Computed transverse speed of sound, volume per atom, density and longitudinal speed of sound for a set of crystals that contain gallium

Here you find 9 crystals that contain gallium with their transverse speed of sound, volume per atom, density and longitudinal speed of sound, each calculated with SevenNet-l3i5 in SevenNet.

```
crystal,transverse speed of sound (km/s),volume per atom (Å³),density (g/cm³),longitudinal speed of sound (km/s)
AlGaIn4Bi4P2 (C222),1.49,33.30,6.0,3.152
GaInSe2 (P2/m),1.86,24.47,5.8,3.461
Ga4In2As5P (Cm),2.43,25.09,5.0,4.366
Ga2InN3 (P6_3mc),3.39,13.15,6.2,6.281
ScGaIn2O6 (R3),3.29,12.11,6.0,6.486
NbGaO4 (P2/c),3.32,11.09,5.7,6.880
Al2Ga2GeO8 (C2/m),4.25,10.62,4.7,7.572
ScAl3Ga4O12 (R3),4.27,9.78,5.1,8.032
Al3GaO6 (R3),5.19,9.06,4.5,9.207
```

Al3GaO6 has the highest transverse speed of sound in the table, 5.19 km/s, and AlGaIn4Bi4P2 has the lowest, 1.49 km/s. In general, a higher transverse speed of sound goes with a higher longitudinal speed of sound in this table. The tendency breaks for Ga2InN3 and ScGaIn2O6. With 3.39 km/s against 3.29 km/s, the transverse speed of sound of Ga2InN3 is higher, yet its longitudinal speed of sound (6.281 km/s) is lower than that of ScGaIn2O6 (6.486 km/s). If you average the transverse speed of sound over the 5 crystals that contain oxygen, you get 4.06 km/s. For the remaining crystals you get 2.29 km/s.